We used Quantum ESPRESSO 7.5 with PBE to calculate the density, formation energy, mean nearest-neighbour distance and Fermi velocity of 6 crystals that contain germanium. The table shows the values.

| crystal | structure | density (g/cm³) | formation energy (eV/atom) | mean nearest-neighbour distance (Å) | mean Fermi velocity (×10⁵ m/s) |
|---|---|---|---|---|---|
| NiRuGe2 | P4/mmm | 9.367 | −0.11 | 2.585 | 3.94 |
| GeSn2C | Pmm2 | 5.930 | 0.61 | 2.260 | 6.26 |
| TaGe2B | R3m | 8.594 | 0.57 | 2.205 | 5.17 |
| SnGeSiC | Pmm2 | 5.160 | 0.43 | 2.129 | 7.64 |
| TaSiGeC | R3m | 7.185 | 0.30 | 2.068 | 5.54 |
| NbSiGeC | R3m | 4.992 | 0.30 | 2.067 | 4.49 |

The density tends to be higher in crystals whose mean nearest-neighbour distance is larger. Compare GeSn2C and TaGe2B. The mean nearest-neighbour distance is 2.260 Å for GeSn2C and 2.205 Å for TaGe2B. The density of GeSn2C, 5.930 g/cm³, is nevertheless lower than that of TaGe2B, 8.594 g/cm³. With almost equal mean nearest-neighbour distances (2.068 Å and 2.067 Å), TaSiGeC and NbSiGeC still differ in density: 7.185 g/cm³ against 4.992 g/cm³.